Crystals that contain phosphorus: volume per atom, density and density of states near the Fermi level

For 12 crystals that contain phosphorus, the volume per atom, density and density of states near the Fermi level were computed at the vdW-DF-cx level with SIESTA 5.4.2. The table gives the results.

| crystal | volume per atom (Å³) | density (g/cm³) | DOS within 0.2 eV of the Fermi level (states/eV per atom) |
|---|---|---|---|
| Ca2P (R-3m) | 32.84 | 1.87 | 0.6 |
| CaRh2P2 (I4/mmm) | 15.67 | 6.53 | 0.6 |
| GaInP2 (R-3m) | 19.13 | 5.35 | 0.6 |
| Ta2VP3 (P-6) | 16.86 | 8.30 | 0.5 |
| InP (WC type) | 21.84 | 5.54 | 0.5 |
| PTe3H (R-3) | 22.63 | 6.09 | 0.5 |
| TaReWP3 (Cm) | 14.71 | 12.11 | 0.4 |
| TaNbWP3 (Cm) | 15.29 | 9.96 | 0.4 |
| Rh2P (antifluorite) | 14.01 | 9.36 | 0.3 |
| LiLaPbP2 (Pmmm) | 21.79 | 6.33 | 0.3 |
| Pb2PH (P3m1) | 23.58 | 7.86 | 0.3 |
| InBP2 (R3m) | 18.44 | 4.22 | 0.1 |

No crystal in the table exceeds the density of TaReWP3, and none falls below that of Ca2P. The table shows a tendency for the volume per atom to drop as the density rises.

Compare Pb2PH and InBP2: the density is 7.86 g/cm³ for Pb2PH and 4.22 g/cm³ for InBP2, while the volume per atom is 23.58 Å³ and 18.44 Å³. Against the tendency, the volume per atom of Pb2PH is larger. Why is Pb2PH denser than InBP2 when its atoms occupy more volume? Its atoms are heavier on average, at 112 u versus 47 u, and that accounts for the difference. Among the 3 crystals that contain tantalum, the density averages 10.12 g/cm³. Outside this group the average is 5.91 g/cm³.